# Table of maximum atomic spin moment and gap between filled and empty levels for point defects in crystals that contain fluorine

Using VASP 6.6.1 with rSCAN, we calculated the maximum atomic spin moment and gap between filled and empty levels of 7 point defects in crystals that contain fluorine. Here are the numbers. We took structures that had already been relaxed with PBE.

| crystal | crystal structure | defect | max. spin moment of an atom (μB) | gap between filled and empty levels (eV) |
|---|---|---|---|---|
| CaF2 | Pnma | Bi-doped, cell of 24 atoms | 0.61 | 1.4 |
| NaBiF4 | R-3m | Se-doped, cell of 24 atoms | 0.53 | 0.0 |
| KAuF4 | I4/mcm | Se-doped, cell of 24 atoms | 0.53 | 0.8 |
| Na3HfF8 | Cmcm | H interstitial, cell of 25 atoms | 0.46 | 2.0 |
| BaLiGaF6 | P312 | H interstitial, cell of 28 atoms | 0.38 | 3.8 |
| CsBe2BO3F2 | R32 | Be vacancy, cell of 35 atoms | 0.36 | 0.1 |
| CaSnF6 | R-3 | In-doped, cell of 32 atoms | 0.14 | 0.0 |

In this table there is no clear relation between the gap between filled and empty levels and the maximum atomic spin moment.